Below are 7 crystals that contain silicon. Their band gap and effective electron mass come from PBE calculations carried out in VASP. Each crystal structure had been relaxed with PBEsol beforehand. The mean atomic mass was obtained from the chemical formula rather than from the calculations.

```
crystal                band gap (eV)  mean atomic mass (u)  electron mass (mₑ)
ZnCdSi2Se6 (R3)                 0.49                    71               0.085
TiNiSi (half-Heusler)           0.77                    45               0.874
SiGe2PbO8 (Cmm2)                0.81                    42               0.198
Hf2SiGeO8 (P-1)                 2.91                    49               0.746
SiGeO4 (C2/m)                   3.00                    27               0.358
Mg2SiO4 (spinel)                4.94                    20               0.386
SiO2 (C2)                       5.65                    20               0.583
```

Of all entries, SiO2 has the largest band gap (5.65 eV) and ZnCdSi2Se6 has the smallest (0.49 eV). Comparing any two crystals, the one with the larger band gap usually has the lower mean atomic mass. The tendency does not hold for Hf2SiGeO8 and TiNiSi. Although Hf2SiGeO8 has the larger band gap, 2.91 eV compared with 0.77 eV, its mean atomic mass of 49 u is higher than the 45 u of TiNiSi.